The following values of the density of states near the Fermi level and maximum atomic spin moment refer to 19 point defects in crystals that contain iron and were obtained from r2SCAN calculations performed with the unnamed plane-wave code. The calculations start from structures that had already been relaxed at the PBEsol level.

| crystal | crystal structure | defect | DOS within 0.4 eV of the Fermi level (states/eV per atom) | max. spin moment of an atom (μB) |
|---|---|---|---|---|
| Ba2NbFeO6 | P4/mmm | O vacancy (next to 2 Nb), cell of 29 atoms | 0.203 | 3.497 |
| Fe2Ni | Immm | Zn-doped, cell of 27 atoms | 0.657 | 2.885 |
| Fe4Ni7Pt5 | P-4m2 | 20% Ag | 0.636 | 3.373 |
| MnFeNiPt | P4mm | Pt vacancy, cell of 31 atoms | 0.589 | 3.719 |
| Fe8Co3Ni | Pm-3m | Ni-on-Co antisite, cell of 24 atoms | 0.590 | 2.996 |
| Fe2CoNi2 | I4/mmm | Ag-doped, cell of 25 atoms | 0.819 | 2.883 |
| MnAlFeAu | F-43m | Cu-doped, cell of 32 atoms | 0.507 | 3.448 |
| FeNiPt2 | P4/mmm | Fe vacancy, cell of 31 atoms | 0.551 | 3.480 |
| Ti2MnFeO6 | R3 | Cu-doped, cell of 40 atoms | 0.212 | 3.765 |
| FeCuSe2 | P-42m | Fe-on-Cu antisite (10-fold site), cell of 32 atoms | 0.130 | 3.242 |
| FeCoNi6 | P4/mmm | Ni vacancy (next to 4 Co and 8 Ni), cell of 31 atoms | 0.840 | 3.128 |
| Fe4CoNi2Pt | P4/mmm | B-doped, cell of 32 atoms | 0.667 | 2.947 |
| LuFe2 | cubic Laves | H interstitial, cell of 25 atoms | 0.626 | 2.389 |
| FeCo3 | P4/mmm | Co-on-Fe antisite, cell of 32 atoms | 0.730 | 2.841 |
| MnFe3Ni12 | P4/mmm | 4.17% Co | 0.539 | 3.446 |
| Fe7Co4Ni3 | P4/mmm | 7.14% Cu | 0.695 | 3.081 |
| FeCoNi | I4mm | Co vacancy, cell of 26 atoms | 0.735 | 2.913 |
| MnFe2Ni5 | C222 | Ni vacancy (site 1 of 4), cell of 31 atoms | 0.623 | 3.485 |
| Sr3Fe2CuO6 | P4/mmm | O interstitial, cell of 49 atoms | 0.234 | 3.259 |

The density of states near the Fermi level and the maximum atomic spin moment tend to move in opposite directions: where the density of states near the Fermi level is higher, the maximum atomic spin moment is mostly smaller. One departure from this pattern concerns the Ni vacancy in FeCoNi6 and the H interstitial in LuFe2. The density of states near the Fermi level of the Ni vacancy in FeCoNi6 is higher (0.840 states/eV per atom against 0.626 states/eV per atom), while its maximum atomic spin moment is larger (3.128 μB against 2.389 μB). For the H interstitial in LuFe2 and the Ni vacancy in MnFe2Ni5 the density of states near the Fermi level is nearly identical (0.626 states/eV per atom and 0.623 states/eV per atom), while the maximum atomic spin moment differs noticeably (2.389 μB and 3.485 μB). A mean maximum atomic spin moment of 3.573 μB is found for the 5 entries that contain manganese, compared with 3.065 μB for the rest of the table.